Listed below are 10 crystals that contain calcium with their effective electron mass and effective hole mass, as computed with PBE in Quantum ESPRESSO 7.5.

```
crystal        structure  electron mass (mₑ)  hole mass (mₑ)
Ca2Pt3O8            R-3m               1.591            3.08
SrCaZr2Nb4O16         C2               1.214            1.92
Ca3Sc2N4            C2/c               1.232            1.56
Cs2Ca2BrCl5       I4/mmm               0.390            1.51
Ca3Zr2O7          I4/mmm               0.552            1.39
Sr2CaTi2O7          I4mm               0.621            1.37
Ca2Zr2SO5         Pmn2_1               0.898            1.36
Ca2TiPbO6          Fm-3m               0.382            1.19
Ca3PCl3            Pm-3m               0.467            0.46
CaZnCdTe3           P3m1               0.103            0.44
```

Ca2Pt3O8 has the largest effective electron mass in the table, 1.591 mₑ. The smallest value, 0.103 mₑ, belongs to CaZnCdTe3. The effective electron mass and the effective hole mass tend to increase together across the table. Contrary to this tendency, the effective hole mass of Ca2Zr2SO5 (1.36 mₑ) is smaller than that of Cs2Ca2BrCl5 (1.51 mₑ), even though the effective electron mass of Ca2Zr2SO5 (0.898 mₑ) is larger than that of Cs2Ca2BrCl5 (0.390 mₑ).